Table of Debye temperature and Young's modulus for crystals of three elements

I calculated the Debye temperature and Young's modulus of 16 crystals of three elements with WC, using GPAW, and collected the results in the table below.

```
crystal	structure	elastic Debye temperature (K)	Young's modulus (GPa)
GaAlSb2	P-4m2	267.5	76.0
Li2IBr	P4/mmm	235.2	40.4
Cu2CN2	I4/mmm	339.5	68.9
KTaO3	cubic perovskite	605.4	317.8
TiInAu	half-Heusler	264.4	121.6
GaB3P4	P-43m	770.7	257.6
InAlSb2	P-4m2	232.0	63.6
ScPdP	half-Heusler	349.2	114.5
ScNiP	half-Heusler	526.5	194.8
Al3As2P	P3m1	419.9	105.5
Al2SbAs	P-4m2	323.2	85.1
Mg2SeS	P-4m2	281.6	44.0
HfInAu	half-Heusler	255.6	149.5
AlInAs2	P-4m2	293.9	83.1
Sr2TeSe	P4/mmm	234.4	61.8
In2AsP	P-4m2	261.0	74.5
```

The Debye temperature ranges from 232.0 K for InAlSb2 up to 770.7 K for GaB3P4. As a rule, the Debye temperature is higher where the Young's modulus is higher, though not in every case. Against this tendency, the Debye temperature of HfInAu (255.6 K) is lower than that of Cu2CN2 (339.5 K), although HfInAu has a higher Young's modulus (149.5 GPa against 68.9 GPa).